The table lists the maximum gap near the Fermi level, change in volume per atom and distance to the site's neighbours of 10 point defects in crystals that contain indium, all calculated with r2SCAN in the unnamed code.

<table>
<tr><th>crystal</th><th>crystal structure</th><th>defect</th><th>max. gap near the Fermi level (eV)</th><th>change in volume (%)</th><th>mean distance to neighbours (Å)</th></tr>
<tr><td>Mg2InAgTe4</td><td>I-42m</td><td>Sc-doped, cell of 40 atoms</td><td>1.80</td><td>0.032</td><td>2.792</td></tr>
<tr><td>Y2ScInN4</td><td>Cm</td><td>12.5% Ba</td><td>1.29</td><td>3.461</td><td>2.616</td></tr>
<tr><td>Al2GaInN4</td><td>Cm</td><td>S-doped, cell of 32 atoms</td><td>1.88</td><td>4.611</td><td>2.291</td></tr>
<tr><td>AlGa3In4N8</td><td>Cm</td><td>Pb-doped, cell of 32 atoms</td><td>0.51</td><td>1.426</td><td>2.265</td></tr>
<tr><td>GaInCuAgSe4</td><td>I-4</td><td>Hg-doped, cell of 32 atoms</td><td>0.35</td><td>−0.057</td><td>2.665</td></tr>
<tr><td>AlGa2In3P6</td><td>Cm</td><td>C-doped, cell of 36 atoms</td><td>1.43</td><td>−2.551</td><td>2.157</td></tr>
<tr><td>AlGaIn2P4</td><td>Cm</td><td>6.25% C</td><td>1.45</td><td>−3.323</td><td>2.090</td></tr>
<tr><td>InCuO2</td><td>R-3m</td><td>6.25% S</td><td>0.67</td><td>3.474</td><td>1.990</td></tr>
<tr><td>Sc3In2N5</td><td>C2/m</td><td>25% Cd</td><td>2.00</td><td>0.491</td><td>2.377</td></tr>
<tr><td>InCuSe2</td><td>I-42d</td><td>10% Sb</td><td>0.37</td><td>1.005</td><td>2.779</td></tr>
</table>

No crystal in the table had a maximum gap near the Fermi level above that of Sc3In2N5 with 25% Cd, which was 2.00 eV, or below that of Hg-doped GaInCuAgSe4, which was 0.35 eV. Sorting the crystals by maximum gap near the Fermi level did not bring the distances to the site's neighbours into any clear order. A mean maximum gap near the Fermi level of 0.46 eV was found for the 3 crystals that contain copper, compared with 1.48 eV for the remaining ones.